## Computed band gaps for a set of crystals that contain oxygen

Calculated values of band gaps are reported here for 15 crystals that contain oxygen. They were obtained with VASP 6.6.1 at the LAK level. Prior to these calculations, the geometries were optimised with LDA. We note that the mean atomic mass follows from the composition and was not computed.

| crystal | structure | mean atomic mass (u) | band gap (eV) |
|---|---|---|---|
| SiO2 | rutile | 20.0 | 6.9 |
| MgZn2O3 | Cmc2_1 | 33.8 | 2.5 |
| Nb2O5 | I4/mmm | 38.0 | 1.6 |
| SiSn3O8 | Immm | 42.7 | 2.7 |
| SnO2 | Pbcn | 50.2 | 2.6 |
| TaNbO5 | Pm | 50.6 | 2.5 |
| Sr2HfRuO6 | P4/mbm | 55.1 | 0.0 |
| BaZrO3 | cubic perovskite | 55.3 | 3.9 |
| Sr2LaHfO6 | Fm-3m | 58.9 | 0.0 |
| Hf3TiO8 | Pmm2 | 59.3 | 3.1 |
| Ba2HfTiO6 | P4/mmm | 59.7 | 2.4 |
| HfSnO4 | Cmmm | 60.2 | 3.5 |
| Ta2O5 | C2/m | 63.1 | 2.8 |
| Ta2O5 | Cm | 63.1 | 3.8 |
| SrAu2O4 | I4_1/a | 77.9 | 2.1 |

For the crystals considered here, knowing the mean atomic mass gives little indication of the band gap. Sr2LaHfO6 and Hf3TiO8 have almost the same mean atomic mass (58.9 u and 59.3 u) but clearly different values of band gap (0.0 eV and 3.1 eV).